**Results for crystals that contain oxygen: elastic constant C33 and shear modulus**

I ran SevenNet-l3i5+D3(BJ) calculations in SevenNet for 8 crystals that contain oxygen, and the table gives their elastic constant C33 and shear modulus. I did not calculate the mean atomic mass. It comes directly from the chemical formula.

```
crystal,structure,C33 (GPa),shear modulus (GPa),mean atomic mass (u)
NaLaSn2O6,P4/mmm,289.07,77.21,50
La2ScAlO6,R-3,286.35,74.84,45
ScInO3,R3c,213.70,65.72,42
ZrZnO3,R3c,200.56,59.52,41
Sr2ScNbO6,P4/mmm,285.99,82.76,41
Mg2GeSnO6,R3,289.20,95.08,34
Mg3Zn2O5,R-3m,293.46,86.09,28
Li8GeO6,R-3,198.13,67.25,15
```

Crystals with a higher elastic constant C33 mostly have a higher shear modulus as well. An exception to this is NaLaSn2O6. Its elastic constant C33 (289.07 GPa) is higher than that of Sr2ScNbO6 (285.99 GPa), yet its shear modulus (77.21 GPa) is lower than the 82.76 GPa of Sr2ScNbO6. The highest shear modulus in the table belongs to Mg2GeSnO6 (95.08 GPa), the lowest to ZrZnO3 (59.52 GPa). For NaLaSn2O6 the shear modulus is 77.21 GPa and for Mg2GeSnO6 it is 95.08 GPa, a clear difference, even though their elastic constant C33 values, 289.07 GPa and 289.20 GPa, are nearly the same.